# Table of band gaps for crystals of three elements

This table holds calculated band gaps for 8 crystals of three elements. The method is LDA, and the program is FLEUR. Before these calculations, the structures had been relaxed with r2SCAN. Mean atomic mass is given for reference. It is determined by the formula, not computed. The band gaps here are from LDA, which usually underestimates them compared with measurement.

```
crystal	mean atomic mass (u)	band gap (eV)
SrCaO2 (P4/nmm)	40	3.275
CaTiO3 (I4/mcm)	27	2.257
TeSO6 (R-3)	32	1.493
Zn5CdS6 (P3m1)	53	1.377
TiVRu2 (Heusler)	75	0.000
Hf3Nb2O10 (I4/mmm)	59	0.000
Nb6GaSn (Pm-3)	93	0.000
Zr5C2N3 (C2/m)	52	0.000
```

Split the table: 4 crystals contain oxygen. Their mean band gap is 1.756 eV, against 0.344 eV for the rest. Crystals with a larger band gap mostly have a lower mean atomic mass. CaTiO3 and SrCaO2 are one counterexample. The band gap of SrCaO2 (3.275 eV) is larger than that of CaTiO3 (2.257 eV), but the mean atomic mass of SrCaO2 (40 u) is higher than that of CaTiO3 (27 u).